**Crystals of space group C2/m and their volume per atom, formation energy and density**

Using VASP 6.6.1 at the LDA level, we obtain the volume per atom, formation energy and density for 9 crystals of space group C2/m. The table below summarizes them.

```
crystal     volume per atom (Å³)  formation energy (eV/atom)  density (g/cm³)
Hf2W2N5                     11.0                      −1.389             13.3
Ta6AlSiB4                   13.5                      −0.458             12.1
Co3PdPt2O6                   9.8                      −1.194             10.8
HfNb5N6                     10.5                      −1.587              9.6
BiSb6                       29.0                       0.030              7.7
Sc2AlIn3N6                  11.2                      −0.971              6.8
SiGeSn2O8                   10.1                      −2.254              6.4
Y6ScInN8                    13.4                      −1.844              6.2
TiNb2Al9                    15.3                      −0.433              4.3
```

As a rule, though not without exception, the crystals with the larger volume per atom also show the higher formation energy. Y6ScInN8 and Co3PdPt2O6 depart from the trend. With a volume per atom of 13.4 Å³, Y6ScInN8 exceeds Co3PdPt2O6 (9.8 Å³), yet the formation energy of Y6ScInN8, −1.844 eV/atom, is lower than that of Co3PdPt2O6, −1.194 eV/atom.